Calculated distance to the site's neighbours, substitution energy and change in volume per atom of aluminium-doped crystals

We begin with a table of 11 aluminium-doped crystals. It shows the distance to the site's neighbours, substitution energy and change in volume per atom of each crystal, calculated in UPET 0.3.1 with PET-OMAD-S.

| crystal | crystal structure | defect | mean distance to neighbours (Å) | substitution energy (eV) | change in volume (%) |
|---|---|---|---|---|---|
| Pt3Pb | Cu3Au type | Al-doped, cell of 32 atoms | 2.776 | -2.301 | -1.580 |
| Rh | fcc | Al-doped, cell of 27 atoms | 2.659 | -1.739 | -0.002 |
| Cu3Ge | P-6m2 | Al-doped, cell of 36 atoms | 2.623 | -0.812 | -0.703 |
| InCuTe2 | I-42d | Al-doped, cell of 32 atoms | 2.663 | -0.209 | -1.222 |
| Sn4As3P | Pm-3m | Al-doped, cell of 32 atoms | 2.683 | -0.125 | -1.311 |
| CdSnSb2 | R3m | Al-doped, cell of 28 atoms | 2.723 | -0.043 | -1.399 |
| SiGe | Pm | Al-doped, cell of 32 atoms | 2.443 | 0.280 | 0.685 |
| In4Sn3Pb | I-42m | Al-doped, cell of 32 atoms | 2.952 | 0.332 | -1.500 |
| Si4Ge | R-3m | Al-doped, cell of 30 atoms | 2.415 | 0.682 | 0.692 |
| WMoSi4C6 | P3m1 | Al-doped, cell of 48 atoms | 1.982 | 0.827 | 0.787 |
| ZrB2 | P6/mmm | Al-doped, cell of 24 atoms | 2.011 | 3.177 | 4.673 |

Among these crystals, the distance to the site's neighbours is largest for Al-doped In4Sn3Pb and smallest for Al-doped WMoSi4C6, with values of 2.952 Å and 1.982 Å respectively. Broadly speaking, the distance to the site's neighbours decreases as the change in volume per atom increases in this set, so that a larger change in volume per atom generally means a smaller distance to the site's neighbours. The tendency does not hold for every pair. Compare Al-doped Rh and Al-doped Cu3Ge: Al-doped Rh has the larger change in volume per atom (-0.002 % against -0.703 %), while its distance to the site's neighbours is larger (2.659 Å against 2.623 Å).

We treat only neutral defects, and we compute their energies for atoms exchanged with the pure elements.